### Results for crystals that contain gold: Fermi velocity and density of states near the Fermi level

For 8 crystals that contain gold, I calculated the Fermi velocity and density of states near the Fermi level with HISS, using the unnamed code. The values are collected below. These values refer to structures relaxed beforehand with r2SCAN. Unlike the other columns, the mean atomic mass is taken from the formula rather than from any calculation.

| crystal | structure | mean atomic mass (u) | mean Fermi velocity (×10⁵ m/s) | DOS within 0.2 eV of the Fermi level (states/eV per atom) |
|---|---|---|---|---|
| ZrAu | P4/nmm | 144.10 | 5.500 | 0.41 |
| AuSn | Cmcm | 157.84 | 11.867 | 0.39 |
| TiAu | P4/nmm | 122.42 | 5.857 | 0.36 |
| AuSn | CsCl type | 157.84 | 14.570 | 0.35 |
| TaAu | P4/nmm | 188.96 | 4.102 | 0.75 |
| AuSn | NiAs type | 157.84 | 13.116 | 0.29 |
| AuSn | P2_1/m | 157.84 | 11.958 | 0.33 |
| AgAu3 | I4/mmm | 174.69 | 15.416 | 0.23 |

The Fermi velocity ranges from 4.102 ×10⁵ m/s for TaAu to 15.416 ×10⁵ m/s for AgAu3. On the whole, the density of states near the Fermi level runs against the Fermi velocity: where the Fermi velocity is higher, the density of states near the Fermi level is usually lower. This does not hold for AuSn (Cmcm) and TiAu. Although the Fermi velocity of AuSn (Cmcm) is higher (11.867 ×10⁵ m/s compared with 5.857 ×10⁵ m/s), its density of states near the Fermi level is higher (0.39 states/eV per atom compared with 0.36 states/eV per atom). Averaged over the 4 crystals that contain tin, the Fermi velocity is 12.878 ×10⁵ m/s. For the rest of the table the mean is 7.719 ×10⁵ m/s.